# Computed minimum optical phonon frequency, effective hole mass and mean nearest-neighbour distance for crystals that contain tellurium

In the following table, 7 crystals that contain tellurium are compared by their minimum optical phonon frequency, effective hole mass and mean nearest-neighbour distance, as calculated with PBE+D3 in SIESTA.

| crystal | structure | min. optical phonon at Γ (cm⁻¹) | hole mass (mₑ) | mean nearest-neighbour distance (Å) |
|---|---|---|---|---|
| Mg4TeSe3 | P-43m | 64.1 | 0.50 | 2.62 |
| Li2Ag2TeSe | P4mm | 53.2 | 0.34 | 2.74 |
| Ga4TeSeS2 | P3m1 | 22.9 | 0.26 | 2.47 |
| Zn4TeSe3 | P-43m | 38.5 | 0.23 | 2.48 |
| Zn2TeSe | P3m1 | 38.3 | 0.22 | 2.53 |
| MgZn2HgTe4 | P-4m2 | 16.1 | 0.21 | 2.69 |
| InAgTeS | I2_12_12_1 | 13.5 | 0.16 | 2.60 |

Among these crystals, Mg4TeSe3 shows the largest effective hole mass (0.50 mₑ), while InAgTeS shows the smallest (0.16 mₑ). Crystals with a higher minimum optical phonon frequency generally have a larger effective hole mass as well.

Against this tendency, the effective hole mass of Zn4TeSe3 is smaller than that of Ga4TeSeS2, 0.23 mₑ as opposed to 0.26 mₑ, even though Zn4TeSe3 has the higher minimum optical phonon frequency of the two (38.5 cm⁻¹ as opposed to 22.9 cm⁻¹). Averaged over the 3 crystals that contain zinc, the effective hole mass is 0.22 mₑ. The remaining crystals give a mean of 0.32 mₑ.